Table of formation energy and volume per atom for crystals that contain sulfur

For 12 crystals that contain sulfur, we worked out the formation energy and volume per atom. The method was PBE+D3(BJ), and the program was SIESTA 5.4.2. The table shows the values.

| crystal | formation energy (eV/atom) | volume per atom (Å³) |
|---|---|---|
| Li2SO4 (P2_1/c) | -1.856 | 11.69 |
| Mg3Zn2S5 (Immm) | -1.351 | 16.84 |
| SiS2 (CdI2 type) | -0.893 | 17.72 |
| AlAgS2 (P3m1) | -0.837 | 18.17 |
| AlGaIn2S6 (P-6m2) | -0.790 | 21.11 |
| Zn5Hg3S8 (Pm) | -0.757 | 21.45 |
| SiS2 (P2_1/c) | -0.858 | 21.65 |
| SnS2 (P6_3mc) | -0.587 | 22.65 |
| Zn7Se6S (Imm2) | -0.620 | 22.69 |
| Ga4Se3S (Cm) | -0.641 | 23.79 |
| Bi2S2ICl (Pmn2_1) | -0.900 | 27.03 |
| In2SeS (P3m1) | -0.572 | 28.00 |

In the table, the formation energy ranges from -1.856 eV/atom for Li2SO4 to -0.572 eV/atom for In2SeS. So In2SeS has the highest formation energy and Li2SO4 the lowest formation energy. There is a trend in the table. Crystals with a higher formation energy tend to have a larger volume per atom.

The trend does not hold for Zn5Hg3S8 and Bi2S2ICl. Zn5Hg3S8 has a formation energy of -0.757 eV/atom and Bi2S2ICl one of -0.900 eV/atom. Still, the volume per atom of Zn5Hg3S8 is smaller: 21.45 Å³ against 27.03 Å³. For formation energy, SiS2 (CdI2 type) and Bi2S2ICl are almost equal (-0.893 eV/atom and -0.900 eV/atom). For volume per atom, they are clearly apart (17.72 Å³ and 27.03 Å³). The mean formation energy is -0.611 eV/atom for the 3 crystals that contain selenium. It is -0.981 eV/atom for the other crystals.